This report covers 7 crystals that contain cadmium. Their density of states near the Fermi level, density and Fermi velocity were obtained from SCAN calculations carried out with VASP.

```
crystal,structure,DOS within 0.2 eV of the Fermi level (states/eV per atom),density (g/cm³),mean Fermi velocity (×10⁵ m/s)
Li3Cd,Fm-3m,0.43,3.1,8.1
Li2CdSi,P-6m2,0.45,3.6,8.3
Li2CdGe,P-6m2,0.45,4.5,8.5
Li2CdSn,P-6m2,0.45,4.9,9.3
ZnCdAsCl,P-6m2,0.21,4.9,4.1
CdH2,fluorite,0.27,5.9,4.7
Li2CdPb,P-6m2,0.45,6.4,9.1
```

In this table the density and the Fermi velocity show no clear relation to each other. A clear example of a group trend is Li2CdSi 3.6 g/cm³, Li2CdGe 4.5 g/cm³, Li2CdSn 4.9 g/cm³, Li2CdPb 6.4 g/cm³: one element moves down its group, and with each step the density goes up.